**A table of maximum atomic spin moment and formation energy for crystals of space group Cm**

Collected here are 9 crystals of space group Cm together with their maximum atomic spin moment and formation energy, as calculated in Quantum ESPRESSO with PBEsol. The column with the mean atomic mass comes from the formula of each crystal, not from the calculations.

```
crystal       mean atomic mass (u)  max. spin moment of an atom (μB)  formation energy (eV/atom)
VW2MoO10                        48                             0.606                     −2.1486
TiMn2MoO7                       33                             3.818                     −2.0960
MnInO3                          44                             2.898                     −1.6868
Mg2ZnCd2CuO6                    42                             0.573                     −1.4914
MnCdSe2                         81                             4.034                     −0.4176
ZrTiCu2                         67                             0.175                     −0.0874
MnFe3Co4                        57                             2.561                      0.0490
CoCu                            61                             1.644                      0.1397
CoNiRu                          73                             1.548                      0.1567
```

The formation energy and the mean atomic mass largely go together: a higher formation energy usually comes with a higher mean atomic mass. Not every pair fits, however. Compared with MnCdSe2, CoCu has the higher formation energy, 0.1397 eV/atom against −0.4176 eV/atom, and still its mean atomic mass of 61 u is lower than the 81 u of MnCdSe2. At 0.1567 eV/atom, the formation energy of CoNiRu is the highest in the table. At the other end stands VW2MoO10, whose formation energy of −2.1486 eV/atom is the lowest.